The table below lists the volume per atom, bulk modulus, Poisson's ratio and Debye temperature of 12 crystals of four elements, all of which were calculated with PET-OMAD-S in UPET 0.3.1.

\begin{tabular}{lrrrr}
\hline
crystal & volume per atom (Å³) & bulk modulus (GPa) & Poisson's ratio & elastic Debye temperature (K) \\
\hline
Al2In2Sb3As (Fmm2) & 29.99 & 49.91 & 0.29 & 236 \\
Ga2Tl2Te3Se (Cmmm) & 28.51 & 27.30 & 0.28 & 150 \\
SrCaCd4As4 (C2/m) & 24.27 & 51.31 & 0.26 & 251 \\
Ba3SrLi4P4 (C2/m) & 23.99 & 39.09 & 0.20 & 320 \\
Ga2CuAgSe4 (Aem2) & 23.03 & 60.02 & 0.34 & 227 \\
AlGaCdS4 (I-4) & 22.10 & 41.11 & 0.26 & 299 \\
Zn3Cd2SeS4 (R3m) & 21.98 & 65.15 & 0.33 & 270 \\
MgSiAsP (I2\_12\_12\_1) & 21.96 & 66.01 & 0.33 & 351 \\
Li3PSe2S2 (Fmm2) & 20.70 & 31.27 & 0.36 & 226 \\
ZrHfSiGe (Pm) & 17.55 & 131.47 & 0.27 & 366 \\
Ti2WSi5Ge (C2) & 13.85 & 158.72 & 0.21 & 571 \\
TaAl2PO8 (P2) & 9.05 & 236.34 & 0.29 & 689 \\
\hline
\end{tabular}

The bulk modulus and the volume per atom appear to be inversely linked, since a higher bulk modulus generally comes with a smaller volume per atom in this set. One exception can be seen when comparing SrCaCd4As4 with Li3PSe2S2. Although SrCaCd4As4 has the higher bulk modulus (51.31 GPa against 31.27 GPa), its volume per atom of 24.27 Å³ is larger than that of Li3PSe2S2, which is 20.70 Å³. The same kind of deviation also appears for Al2In2Sb3As and Ba3SrLi4P4. Although Al2In2Sb3As has the higher bulk modulus, with 49.91 GPa compared to 39.09 GPa for Ba3SrLi4P4, its volume per atom is larger, at 29.99 Å³ against 23.99 Å³. The 3 crystals that contain arsenic have a mean volume per atom of 25.41 Å³, compared with 20.08 Å³ for the rest.

These calculations cannot tell whether every one of these crystals can be produced, and some of them are known only as hypothetical structures.